The table lists Fermi velocity, product of resistivity and mean free path and Drude plasma energy for 7 crystals with the rock-salt structure. All values were calculated with LDA in FLEUR MaX-R8.1. The calculations start from structures already relaxed with PBEsol.

| crystal | mean Fermi velocity (×10⁵ m/s) | resistivity × mean free path (×10⁻¹⁶ Ω m²) | Drude plasma energy (eV) |
|---|---|---|---|
| SnAs | 14.8 | 9.234 | 8.9 |
| ZrN | 10.4 | 6.585 | 8.9 |
| TaC | 9.5 | 6.964 | 8.2 |
| ScSb | 6.8 | 37.676 | 3.0 |
| TiC | 5.6 | 24.337 | 3.5 |
| SnSb | 13.5 | 8.740 | 9.0 |
| NbC | 8.2 | 7.084 | 7.6 |

Crystals with a higher Drude plasma energy mostly have a higher Fermi velocity as well. The trend does not hold for TiC and ScSb. Although the Drude plasma energy of TiC is higher (3.5 eV versus 3.0 eV), its Fermi velocity is lower (5.6 ×10⁵ m/s versus 6.8 ×10⁵ m/s).